Point defects in crystals that contain boron compared by change in volume per atom and distance to the site's neighbours

For 8 point defects in crystals that contain boron, the change in volume per atom and distance to the site's neighbours below were calculated with SevenNet-l3i5 in SevenNet.

```
crystal,crystal structure,defect,change in volume (%),mean distance to neighbours (Å)
MnB2,P6/mmm,"Cl-doped, cell of 24 atoms",10.980,2.2154
BP,wurtzite,6.25% Sn,4.324,2.4264
Hf3Ta3BC5,Cm,"O-doped, cell of 36 atoms",0.660,2.3703
B,R-3m,"Be-doped, cell of 48 atoms",0.564,1.8373
GaB2P3,Cmc2_1,"Ge-doped, cell of 24 atoms",0.009,2.3615
ScTaB4,Pmmm,"Ti-doped, cell of 24 atoms",-1.776,2.4389
BaAlBO3F2,P-62c,"La-doped, cell of 48 atoms",-2.357,2.7885
Al3B2As3P2,R3m,"C-doped, cell of 30 atoms",-3.107,1.6172
```

Sorting by change in volume per atom does not sort the crystals by distance to the site's neighbours in any clear way. The change in volume per atom ranges from -3.107 % for C-doped Al3B2As3P2 to 10.980 % for Cl-doped MnB2.